The table gives the change in volume per atom, distance to the site's neighbours and maximum gap near the Fermi level calculated for 9 point defects in crystals that contain selenium. The calculations were performed with VASP 6.6.1 at the HSE06 level.

```
crystal        crystal structure                      defect  change in volume (%)  mean distance to neighbours (Å)  max. gap near the Fermi level (eV)
MgSe                 zinc blende  Te-doped, cell of 54 atoms                   0.9                            2.735                                 3.4
SrCuSeF                   P4/nmm                      25% Na                  -0.3                            2.321                                 2.3
BeSe                 zinc blende                     12.5% I                   4.6                            2.628                                 2.2
AlCdAsSe                     R3m  Ga-doped, cell of 28 atoms                   0.1                            2.485                                 1.8
CdSe                    wurtzite                    5.56% Be                  -2.8                            2.304                                 1.6
Bi2SeO2                   I4/mmm                      25% Ga                  -0.3                            1.900                                 1.5
Ga2CuAgTe2Se2                 C2                      10% Zn                  -0.6                            2.548                                 1.1
InAgSe2                    I-42d  Ga-doped, cell of 40 atoms                  -1.2                            2.435                                 1.1
PbSe                   rock salt                    12.5% Na                  -2.7                            3.030                                 0.5
```

Of all entries, Te-doped MgSe shows the largest maximum gap near the Fermi level (3.4 eV) and PbSe with 12.5% Na the smallest (0.5 eV). Crystals with a larger change in volume per atom tend to have a larger maximum gap near the Fermi level as well. A deviation is observed for Ga2CuAgTe2Se2 with 10% Zn compared with CdSe with 5.56% Be. Its change in volume per atom is larger (-0.6 % against -2.8 %), but its maximum gap near the Fermi level (1.1 eV) is smaller than that of CdSe with 5.56% Be (1.6 eV).